## Density of states near the Fermi level and work function in films with (10-10) faces

For 11 films with (10-10) faces, the density of states near the Fermi level and work function given below were calculated with PBEsol using GPAW 26.7.0. Structural relaxation preceded the calculations and was done with PBE.

\begin{tabular}{lrrrr}
\hline
crystal & crystal structure & film & DOS within 0.2 eV of the Fermi level (states/eV per atom) & work function (eV) \\
\hline
Ti4Ta(10-10) & – & 13 Å, Ta at the surface & 1.419 & 4.67 \\
Nb3Mn3Bi2As4(10-10) & – & 9 Å, Bi at the surface & 0.776 & 4.49 \\
TaNbW(10-10) & – & 8 Å, Nb at the surface & 0.967 & 3.65 \\
Al3Ni2(10-10) & P-3m1 & 10.5 Å & 0.432 & 4.61 \\
Ta2NbC3(10-10) & P-3m1 & 13.7 Å & 0.309 & 4.25 \\
MgAl(10-10) & R-3m & 8.8 Å & 0.423 & 3.83 \\
Al3Cu2(10-10) & P-3m1 & 3.6 Å & 0.551 & 4.21 \\
CuAuSn2(10-10) & P-3m1 & 11.2 Å & 0.474 & 4.30 \\
Ti4Co(10-10) & – & 13 Å, Co at the surface & 1.174 & 4.37 \\
Mn3Bi2As(10-10) & – & 11 Å, As at the surface & 0.478 & 4.61 \\
Ta4V2C3(10-10) & – & 8 Å, V at the surface & 0.724 & 3.44 \\
\hline
\end{tabular}

The work function ranges from 3.44 eV for Ta4V2C3(10-10) to 4.67 eV for Ti4Ta(10-10). The table shows no clear relation between density of states near the Fermi level and work function.